# Calculated band gap, Young's modulus, longitudinal speed of sound and elastic constant C11 of crystals that contain oxygen

The band gap, Young's modulus, longitudinal speed of sound and elastic constant C11 shown here for 7 crystals that contain oxygen were not measured but calculated, with PBE as implemented in the unnamed code.

| crystal | band gap (eV) | Young's modulus (GPa) | longitudinal speed of sound (km/s) | C11 (GPa) |
|---|---|---|---|---|
| In2O3 (R-3c) | 0.96 | 157.23 | 5.74 | 257 |
| NaNbO3 (R-3) | 4.09 | 97.47 | 5.57 | 191 |
| AgNbO3 (Fd-3m) | 0.91 | 131.06 | 5.71 | 171 |
| BaSnSO2 (P4/mmm) | 0.00 | 139.67 | 5.32 | 184 |
| SrHfAl2O6 (P4/mmm) | 2.17 | 318.81 | 7.37 | 342 |
| KLaNb2O6 (P4/mmm) | 0.00 | 217.53 | 7.11 | 334 |
| ScAlO3 (R32) | 4.38 | 257.44 | 9.27 | 358 |

A tendency was apparent for the elastic constant C11 to be higher in crystals whose Young's modulus was higher. An exception to this tendency was AgNbO3: its Young's modulus was higher than that of NaNbO3 (131.06 GPa against 97.47 GPa), yet its elastic constant C11 was lower (171 GPa against 191 GPa). Separating the 3 crystals that contain niobium from the others gave a mean Young's modulus of 148.69 GPa for the former and 218.29 GPa for the latter. Band gaps calculated with PBE are usually smaller than measured ones.